# Results for crystals that contain oxygen: density and maximum zone-centre phonon frequency without LO shift

Using the unnamed code at the r2SCAN+D4 level, we calculated the density and maximum zone-centre phonon frequency without LO shift of 10 crystals that contain oxygen. The table summarizes the results.

| crystal | density (g/cm³) | max. phonon at Γ, no LO shift (cm⁻¹) |
|---|---|---|
| SiO2 (C222_1) | 2.3 | 1262 |
| KClO3 (P2_1/m) | 2.4 | 992 |
| KNa2AgO2 (I4mm) | 3.5 | 539 |
| SrMg2O3 (Immm) | 4.2 | 570 |
| SrSiO3 (cubic perovskite) | 5.6 | 642 |
| MgGaInO4 (Imma) | 5.6 | 653 |
| SrZn2O3 (Immm) | 6.0 | 593 |
| SrCd2O3 (Immm) | 6.7 | 566 |
| Sb2O3 (P-3m1) | 6.9 | 466 |
| Bi2SI2O (P-4m2) | 7.2 | 343 |

The density spans from 2.3 g/cm³ for SiO2 to 7.2 g/cm³ for Bi2SI2O. A higher maximum zone-centre phonon frequency without LO shift mostly goes with a lower density. SrZn2O3 departs from this trend: its maximum zone-centre phonon frequency without LO shift of 593 cm⁻¹ exceeds the 539 cm⁻¹ of KNa2AgO2, yet its density of 6.0 g/cm³ is higher than the 3.5 g/cm³ of KNa2AgO2.